**Crystals of three elements: transverse speed of sound and elastic constant C13**

Here, 18 crystals of three elements are listed with their transverse speed of sound and elastic constant C13. Each value was computed with PET-OMAD-S+D3(BJ) in UPET.

| crystal | structure | transverse speed of sound (km/s) | C13 (GPa) |
|---|---|---|---|
| YAl4N5 | I4/m | 5.76 | 121.6 |
| ZrSi5C6 | P31m | 5.62 | 97.5 |
| TiSiC2 | P6_3mc | 4.55 | 129.2 |
| ScInN2 | I4_1/amd | 4.18 | 130.6 |
| Al5AsP4 | R3m | 3.88 | 47.5 |
| AlInO3 | R3m | 3.87 | 132.6 |
| Sc5In3N8 | P3m1 | 3.53 | 95.5 |
| Al2AsP | P-4m2 | 3.48 | 62.9 |
| Hf2SiN4 | I-42d | 3.20 | 132.2 |
| Mg5TeSe4 | I4/m | 3.08 | 29.6 |
| BaHfS3 | P4mm | 2.87 | 32.9 |
| Al4SbAs3 | R3m | 2.85 | 37.9 |
| Ga6As5P | P3m1 | 2.72 | 31.7 |
| Ga2SbAs | P-4m2 | 2.45 | 47.6 |
| AlIn4As5 | R3m | 2.21 | 38.0 |
| AlGa4Sb5 | R3m | 2.20 | 29.8 |
| LiGaSe2 | P-3m1 | 2.14 | 26.6 |
| Ga2InSb3 | P3m1 | 1.98 | 29.0 |

- The highest transverse speed of sound in the table belongs to YAl4N5 (5.76 km/s). The lowest transverse speed of sound belongs to Ga2InSb3 (1.98 km/s).
- The columns for elastic constant C13 and transverse speed of sound show a trend. The transverse speed of sound mostly increases as the elastic constant C13 increases.
- Comparing AlIn4As5 and Mg5TeSe4 shows an exception. The elastic constant C13 is higher for AlIn4As5 (38.0 GPa) than for Mg5TeSe4 (29.6 GPa). The transverse speed of sound, however, is lower for AlIn4As5 (2.21 km/s) than for Mg5TeSe4 (3.08 km/s).
- The mean transverse speed of sound differs between two groups. It is 2.30 km/s for the 5 crystals that contain gallium. It is 3.78 km/s for the others.